Crystals of three elements compared by volume per atom, elastic constant C44 and transverse speed of sound

This table summarises the volume per atom, elastic constant C44 and transverse speed of sound of 10 crystals of three elements. The values are not measured but were calculated with PET-OMat-S+D3(BJ) in UPET 0.3.1.

```
crystal      structure  volume per atom (Å³)  C44 (GPa)  transverse speed of sound (km/s)
Au3SbS3            R3c                  21.4      26.23                             1.382
LiInTe2            R3m                  31.7       8.48                             1.384
Cd2HgS3           P3m1                  25.4      13.85                             1.691
Zn3TeSe2         I-4m2                  24.5      33.43                             2.112
In4As3P            R3m                  27.8      23.04                             2.232
LuNiBi    half-Heusler                  21.0      55.37                             2.295
AlGa4Sb5           R3m                  28.9      26.30                             2.374
Ga3InAs4         P-4m2                  24.3      43.35                             2.481
LuNiSb    half-Heusler                  19.7      64.15                             2.670
Ti3Si3N8           P-6                  12.1      47.36                             4.012
```

At the extremes of the table are LuNiSb, whose elastic constant C44 of 64.15 GPa is the highest elastic constant C44 listed, and LiInTe2, whose elastic constant C44 of 8.48 GPa is the lowest elastic constant C44. Crystals with a higher elastic constant C44 tend, on the whole, to have a smaller volume per atom. Zn3TeSe2 departs from this trend. Its elastic constant C44 is higher than that of Au3SbS3 (33.43 GPa against 26.23 GPa), yet its volume per atom is larger (24.5 Å³ against 21.4 Å³). The comparison of AlGa4Sb5 with Cd2HgS3 likewise departs from the trend. Here AlGa4Sb5 exhibits the higher elastic constant C44 (26.30 GPa versus 13.85 GPa), yet its volume per atom of 28.9 Å³ is larger than the 25.4 Å³ found for Cd2HgS3.